Below are the maximum zone-centre phonon frequency without LO shift and longitudinal speed of sound for 9 crystals of two elements. I computed every value with PBE in VASP 6.6.1.

| crystal | structure | max. phonon at Γ, no LO shift (cm⁻¹) | longitudinal speed of sound (km/s) |
|---|---|---|---|
| CaCl2 | Pnnm | 240.0 | 4.3 |
| Li2Te | antifluorite | 294.5 | 3.9 |
| Ta2Ag | CdI2 type | 143.4 | 4.0 |
| Al2O3 | R-3 | 712.6 | 9.8 |
| ScRu | CsCl type | 210.1 | 5.4 |
| RbF | P6_3/mmc | 165.6 | 3.0 |
| RbF | rock salt | 135.6 | 3.4 |
| Si9Sn | R3m | 486.4 | 7.2 |
| BP | zinc blende | 799.1 | 11.3 |

Where the maximum zone-centre phonon frequency without LO shift is higher, the longitudinal speed of sound is usually higher too. The rule is not strict. I note Li2Te as an exception. Against ScRu, it has the higher maximum zone-centre phonon frequency without LO shift (294.5 cm⁻¹ against 210.1 cm⁻¹), while its longitudinal speed of sound is lower (3.9 km/s against 5.4 km/s).